Calculations with optPBE-vdW in VASP give the volume per atom and density of 7 crystals that contain tellurium, collected in the table below. Unlike the other columns, the mean atomic mass needs no calculation, since the formula alone fixes it.

| crystal | volume per atom (Å³) | density (g/cm³) | mean atomic mass (u) |
|---|---|---|---|
| BeTe (zinc blende) | 23.1 | 4.914 | 68.31 |
| MgTe (wurtzite) | 34.5 | 3.655 | 75.95 |
| HfBeTe (P-6m2) | 18.9 | 9.209 | 105.03 |
| InTe (rock salt) | 31.9 | 6.313 | 121.21 |
| LaTe (rock salt) | 34.6 | 6.401 | 133.25 |
| HgTe (zinc blende) | 37.4 | 7.288 | 164.09 |
| PbTe (rock salt) | 35.9 | 7.734 | 167.40 |

HgTe tops the list for volume per atom with 37.4 Å³, while HfBeTe comes last with 18.9 Å³. Where the volume per atom is larger, the mean atomic mass is mostly higher too.

Not every pair fits. With a volume per atom of 23.1 Å³, BeTe is ahead of HfBeTe at 18.9 Å³, but its mean atomic mass of 68.31 u is lower than the 105.03 u of HfBeTe. Although MgTe and LaTe share nearly the same volume per atom (34.5 Å³ and 34.6 Å³), they differ clearly in mean atomic mass, with 75.95 u and 133.25 u.